Mean nearest-neighbour distance and surface energy of films with (010) faces

The table below lists the mean nearest-neighbour distance and surface energy of 8 films with (010) faces, all calculated with MACE-MPA-0 in MACE.

| crystal | crystal structure | film | mean nearest-neighbour distance (Å) | surface energy (J/m²) |
|---|---|---|---|---|
| MgZnO2(010) | Pmmn | 8.5 Å | 2.1267 | 0.71 |
| ZrHf4N5(010) | Immm | 6.8 Å | 2.2263 | 1.43 |
| Ni2Si(010) | Pnma | 5.6 Å | 2.3141 | 2.12 |
| FeNi(010) | P4/mmm | 3.6 Å | 2.4048 | 2.14 |
| Co4Pd(010) | Immm | 7.1 Å | 2.4386 | 2.23 |
| Cd4Te3Se(010) | Cm | 4.6 Å | 2.7076 | 0.14 |
| In2Ir(010) | Fddd | 7.5 Å | 2.7085 | 0.87 |
| ZrNb3(010) | Cmmm | 9.6 Å | 2.8004 | 1.72 |

Sorting by surface energy tells little about the mean nearest-neighbour distance here, as the two do not appear to be related. The surface energy is highest for Co4Pd(010), at 2.23 J/m², and lowest for Cd4Te3Se(010), at 0.14 J/m².